I ran PBEsol calculations in SIESTA for 13 crystals that contain vanadium, and the table gives their degree of spin polarisation near the Fermi level and maximum atomic spin moment. For the structures, I used the result of a relaxation with r2SCAN done before these runs. Mean atomic masses are taken from the formulas and are not calculated results.

| crystal | structure | degree of spin polarisation (%) | max. spin moment of an atom (μB) | mean atomic mass (u) |
|---|---|---|---|---|
| VAu | P4/nmm | 12.0 | 0.433 | 123.96 |
| VCu3 | P6_3/mmc | 15.2 | 1.585 | 60.40 |
| Zr2HfVN4 | Pmm2 | 23.4 | 1.482 | 58.49 |
| Hf3V2N5 | Immm | 35.6 | 1.500 | 70.74 |
| Zr3V2N5 | Immm | 37.9 | 1.511 | 44.56 |
| VAg3 | Cu3Au type | 38.0 | 2.859 | 93.64 |
| V2CoNi2Si4 | P3m1 | 54.6 | 0.663 | 43.39 |
| Ba2TiVO6 | P4/mmm | 68.2 | 0.859 | 46.95 |
| Sr2VO4 | I4/mmm | 83.4 | 0.751 | 41.45 |
| TiVO4 | I-4m2 | 92.8 | 0.936 | 27.13 |
| VO2 | P4_2/mnm | 95.2 | 1.011 | 27.65 |
| VTlAgF6 | F-43m | 100.0 | 0.944 | 53.02 |
| VBO3 | R-3c | 100.0 | 1.904 | 21.95 |

Of the crystals in the table, VAg3 has the largest maximum atomic spin moment, at 2.859 μB, and VAu has the smallest maximum atomic spin moment, at 0.433 μB. I see no clear connection between the maximum atomic spin moment and the mean atomic mass of these crystals.